All 10 manganese-doped crystals in the table were calculated in MACE with MACE-MPA-0, and the change in volume per atom, distance to the site's neighbours and substitution energy given are the resulting values.

```
crystal     crystal structure                      defect  change in volume (%)  mean distance to neighbours (Å)  substitution energy (eV)
SiGe4                   I-4m2  Mn-doped, cell of 30 atoms                 0.504                           2.4361                       1.4
WSi2                   I4/mmm  Mn-doped, cell of 27 atoms                −1.205                           2.5692                       0.4
ZnCu2GeTe4              I-42m  Mn-doped, cell of 32 atoms                 1.565                           2.6968                       0.2
Fe                        bcc  Mn-doped, cell of 32 atoms                −0.405                           2.4939                       0.3
OsB2                     Pmmn  Mn-doped, cell of 24 atoms                −1.345                           2.1544                      −0.3
AlCu                NiAs type  Mn-doped, cell of 36 atoms                 0.003                           2.6806                      −0.2
ScCd3                P6_3/mmc  Mn-doped, cell of 24 atoms                −1.519                           3.0743                       1.6
Ti3SeS2                 P-6m2  Mn-doped, cell of 24 atoms                 0.739                           2.5808                       2.0
MoN                  P6_3/mmc  Mn-doped, cell of 32 atoms                −1.034                           2.0900                       0.1
Cr3Si                   Pm-3n  Mn-doped, cell of 32 atoms                −0.015                           2.6111                       0.0
```

We see no consistent pattern between the substitution energy and the distance to the site's neighbours among these entries. The substitution energy is highest for Mn-doped Ti3SeS2 and lowest for Mn-doped OsB2, at 2.0 eV and −0.3 eV respectively.

For the defect energies, the defects are neutral and the pure elements serve as the source and sink of atoms.